**Calculated ionisation energy and band gap of sheets that contain molybdenum**

Calculated values of ionisation energy and band gap for 6 sheets that contain molybdenum are collected in the table. The calculations used HSE06@PBE in GPAW. All structures come from an earlier relaxation with rVV10, a different method.

```
crystal          form  ionisation energy (eV)  band gap (eV)
WMoTe4   single layer                    4.87          1.497
MoTe2        2 layers                    4.93          1.377
MoSe2        4 layers                    5.16          1.393
WMoSe4       2 layers                    5.26          1.681
MoS2         4 layers                    5.52          1.526
W2MoS6   single layer                    5.99          2.290
```

With 2.290 eV, W2MoS6 has the largest band gap in the table, while MoTe2 has the smallest, 1.377 eV. On the whole, the crystals with a larger band gap are also those with a higher ionisation energy, with some exceptions. Compare WMoTe4 with MoTe2: WMoTe4 has the larger band gap, 1.497 eV against 1.377 eV, and still its ionisation energy (4.87 eV) is lower than that of MoTe2 (4.93 eV). Taking the 3 crystals that contain tungsten as one group, their mean band gap is 1.823 eV, against 1.432 eV for the rest.